Films with (010) faces: work function and density of states near the Fermi level

For 12 films with (010) faces, work function and density of states near the Fermi level were calculated with PW91 using VASP and are tabulated below. The crystal structures had been relaxed with PBEsol before these calculations.

```
crystal,crystal structure,film,work function (eV),DOS within 0.2 eV of the Fermi level (states/eV per atom)
TiNbSi4(010),P2_1/m,7.1 Å,4.4,0.42
TiTaSi4(010),Amm2,3.5 Å,4.7,0.97
Ru2AsP(010),Pmn2_1,11.2 Å,4.6,0.81
TiSi(010),Cmmm,4.1 Å,3.6,0.51
CoPtSi2(010),Pmc2_1,17.7 Å,4.8,0.29
TiNbGe2(010),Cmmm,9.4 Å,3.8,0.68
NbIrSi(010),Pnma,7.6 Å,4.7,0.79
PdPtGe2(010),Pmn2_1,11.4 Å,4.6,0.32
Pd3Ir(010),P2_1/m,7.7 Å,5.2,1.63
FeNiB(010),Ima2,10.0 Å,4.0,0.83
WMoSi3Ge(010),Amm2,6.8 Å,4.3,0.66
Pd3P(010),Pnma,11.1 Å,4.5,0.34
```

No clear link between work function and density of states near the Fermi level appears in these data. The highest density of states near the Fermi level belongs to Pd3Ir(010), at 1.63 states/eV per atom. The lowest density of states near the Fermi level belongs to CoPtSi2(010), at 0.29 states/eV per atom.